The following table contains 11 films that contain aluminium. For each, the density of states near the Fermi level and work function were computed with PBEsol in ABINIT.

```json
[
  {"crystal": "Ti2AlMo(110)", "crystal structure": "Heusler", "film": "6.7 Å", "DOS within 0.2 eV of the Fermi level (states/eV per atom)": 1.11, "work function (eV)": 4.6},
  {"crystal": "Ba3Al2Si2(010)", "crystal structure": "Immm", "film": "5.0 Å", "DOS within 0.2 eV of the Fermi level (states/eV per atom)": 1.02, "work function (eV)": 2.1},
  {"crystal": "AlW2(001)", "crystal structure": "Fmmm", "film": "19.6 Å", "DOS within 0.2 eV of the Fermi level (states/eV per atom)": 0.72, "work function (eV)": 5.7},
  {"crystal": "Al3Ir5W2(110)", "crystal structure": "–", "film": "11 Å, W at the surface", "DOS within 0.2 eV of the Fermi level (states/eV per atom)": 0.65, "work function (eV)": 5.0},
  {"crystal": "TiAl2(001)", "crystal structure": "I4_1/amd", "film": "18.1 Å", "DOS within 0.2 eV of the Fermi level (states/eV per atom)": 0.44, "work function (eV)": 4.3},
  {"crystal": "AlAg(11-20)", "crystal structure": "R-3m", "film": "8.7 Å", "DOS within 0.2 eV of the Fermi level (states/eV per atom)": 0.42, "work function (eV)": 4.4},
  {"crystal": "Al2Pt(111)", "crystal structure": "antifluorite", "film": "10.2 Å", "DOS within 0.2 eV of the Fermi level (states/eV per atom)": 0.38, "work function (eV)": 4.3},
  {"crystal": "Al4Ag3(11-20)", "crystal structure": "R3m", "film": "4.4 Å", "DOS within 0.2 eV of the Fermi level (states/eV per atom)": 0.37, "work function (eV)": 4.5},
  {"crystal": "Ti2Al3WSi3(100)", "crystal structure": "–", "film": "8 Å, Al at the surface", "DOS within 0.2 eV of the Fermi level (states/eV per atom)": 0.34, "work function (eV)": 3.4},
  {"crystal": "AlIr(110)", "crystal structure": "–", "film": "11 Å, Al at the surface", "DOS within 0.2 eV of the Fermi level (states/eV per atom)": 0.32, "work function (eV)": 5.1},
  {"crystal": "LiAl(110)", "crystal structure": "Fd-3m", "film": "8.9 Å", "DOS within 0.2 eV of the Fermi level (states/eV per atom)": 0.31, "work function (eV)": 4.1}
]
```

The density of states near the Fermi level ranges from 0.31 states/eV per atom for LiAl(110) to 1.11 states/eV per atom for Ti2AlMo(110). In this table, the density of states near the Fermi level shows no clear dependence on the work function.